### Crystals with the fluorite structure that contain oxygen and their density and lattice parameter a

Here are 9 crystals with the fluorite structure that contain oxygen. The columns show density and lattice parameter a. These are calculated values. The method is PET-OMat-S, and the program is UPET. The atomic mass column needs no calculation. The formula fixes it.

```
crystal  density (g/cm³)  a (Å)  mean atomic mass (u)
TiO2               4.688   4.84                  26.6
MgO2               2.946   5.03                  18.8
SiO2               4.139   4.59                  20.0
MoO2               6.820   4.99                  42.6
ZrO2               6.107   5.12                  41.1
HfO2              10.720   5.07                  70.2
VO2                4.963   4.81                  27.6
CeO2               7.011   5.46                  57.4
SnO2               7.333   5.15                  50.2
```

The lattice parameter a tends to follow the mean atomic mass. Crystals whose mean atomic mass is higher mostly have a lattice parameter a that is larger. An exception is VO2 compared with MgO2. Its mean atomic mass is higher: 27.6 u versus 18.8 u. Its lattice parameter a is smaller: 4.81 Å versus 5.03 Å.